What we had here were 12 crystals of space group P3m1 that contain nitrogen, and for each of them we calculated the effective electron mass and lattice parameter a with LAK, using VASP.

<table>
<tr><th>crystal</th><th>electron mass (mₑ)</th><th>a (Å)</th></tr>
<tr><td>ScAlInN3</td><td>0.608</td><td>3.143</td></tr>
<tr><td>GaB2PN2</td><td>0.444</td><td>3.044</td></tr>
<tr><td>AlB2PN2</td><td>0.422</td><td>3.003</td></tr>
<tr><td>Al2BN3</td><td>0.370</td><td>2.961</td></tr>
<tr><td>Y3Al2BN6</td><td>0.275</td><td>3.428</td></tr>
<tr><td>GaBPN</td><td>0.242</td><td>3.219</td></tr>
<tr><td>ScInN2</td><td>0.232</td><td>3.579</td></tr>
<tr><td>InBN2</td><td>0.195</td><td>3.115</td></tr>
<tr><td>AlGaInN3</td><td>0.175</td><td>3.294</td></tr>
<tr><td>ScIn3N4</td><td>0.153</td><td>3.583</td></tr>
<tr><td>AlIn3N4</td><td>0.108</td><td>3.468</td></tr>
<tr><td>In2BN3</td><td>0.107</td><td>3.322</td></tr>
</table>

On the whole, lattice parameter a and effective electron mass pulled in opposite directions here. Where the lattice parameter a was larger, the effective electron mass was mostly smaller. An exception we marked was ScAlInN3. Its lattice parameter a of 3.143 Å was larger than the 2.961 Å of Al2BN3, but its effective electron mass of 0.608 mₑ came out larger than the 0.370 mₑ of Al2BN3.

For lattice parameter a, the range ran from 2.961 Å for Al2BN3 up to 3.583 Å for ScIn3N4. When we split the table, the 7 crystals that contain boron averaged a lattice parameter a of 3.156 Å and the rest one of 3.413 Å.